Density of states near the Fermi level, volume per atom, density and formation energy computed for crystals of three elements

Listed below are 13 crystals of three elements together with their density of states near the Fermi level, volume per atom, density and formation energy. All values were obtained from PBE calculations performed in VASP.

```
crystal            DOS within 0.2 eV of the Fermi level (states/eV per atom)  volume per atom (Å³)  density (g/cm³)  formation energy (eV/atom)
AlIn2Sb3 (P-3m1)                                                         0.6                  27.3              6.3                      0.0277
NiCu5Sn2 (Pmm2)                                                          0.3                  14.3              8.9                     -0.0229
Ga4AsN3 (Cm)                                                             0.1                  14.4              5.7                     -0.1442
TiAl2Co (P3m1)                                                           0.8                  14.7              4.5                     -0.1601
Ni4SiGe3 (I4mm)                                                          0.3                  13.0              7.7                     -0.2558
Ta3VSi4 (Pmm2)                                                           0.4                  15.4              9.5                     -0.2821
HfTaSi2 (Cmmm)                                                           0.5                  16.7             10.3                     -0.3270
Zr3Ag4Ge2 (P-62m)                                                        0.5                  18.9              8.3                     -0.3354
TiVSi2 (Cmmm)                                                            0.7                  13.8              4.7                     -0.4065
ZnPbSe2 (R-3m)                                                           0.0                  24.3              7.4                     -0.4500
Ba4AlSn3 (Pmm2)                                                          0.6                  39.8              4.9                     -0.5856
CoPtSi2 (Pmn2_1)                                                         0.2                  13.6              9.5                     -0.6076
NbCrN2 (P-6m2)                                                           0.6                   9.7              7.4                     -0.6940
```

The volume per atom does not follow the formation energy in any evident way within this set.